Calculated maximum zone-centre phonon frequency without LO shift, formation energy and minimum optical phonon frequency for crystals that contain tellurium

Calculations with PET-MAD-S 1.6 in UPET 0.3.1 provide the maximum zone-centre phonon frequency without LO shift, formation energy and minimum optical phonon frequency of 12 crystals that contain tellurium, which are given in the table below.

| crystal | max. phonon at Γ, no LO shift (cm⁻¹) | formation energy (eV/atom) | min. optical phonon at Γ (cm⁻¹) |
|---|---|---|---|
| Cu2GeTe2S (P3m1) | 207.6 | −0.01 | −104.4 |
| Ga2GeTe4 (R-3m) | 160.8 | −0.03 | −36.1 |
| Ge2Pb2TeSe2S (P4/mmm) | 174.3 | −0.27 | −150.7 |
| CdPb3Te3S (Pmm2) | 207.1 | −0.39 | −27.8 |
| GaCuTeSe (P3m1) | 277.5 | −0.40 | 46.8 |
| Cd3Pb3Te4Se2 (P3m1) | 170.6 | −0.47 | −28.1 |
| Pb5TeSe2S2 (I4mm) | 212.5 | −0.63 | −57.1 |
| Cd4TeSe2S (Pm) | 249.8 | −0.71 | 25.7 |
| ZnCd5TeSe5 (Cm) | 205.1 | −0.74 | 31.9 |
| NaInTe2 (I4/mcm) | 188.6 | −0.76 | 48.1 |
| MgZn2Te2Se (P3m1) | 311.8 | −0.81 | 42.8 |
| NaLaTeSe (R3m) | 163.2 | −1.86 | 92.3 |

A tendency can be seen in the table: a higher formation energy mostly comes with a lower minimum optical phonon frequency. Compare CdPb3Te3S with Pb5TeSe2S2. The formation energy is higher for CdPb3Te3S (−0.39 eV/atom, against −0.63 eV/atom), while the minimum optical phonon frequency of CdPb3Te3S is higher (−27.8 cm⁻¹, against −57.1 cm⁻¹). Of the crystals listed, Cu2GeTe2S has the highest formation energy, −0.01 eV/atom, and NaLaTeSe the lowest, −1.86 eV/atom.

A negative number in this phonon table stands for an imaginary frequency. It indicates that the crystal is not stable in the structure considered. Whether all of these crystals can actually be made is not shown by calculations of this kind, and some of them exist only on paper.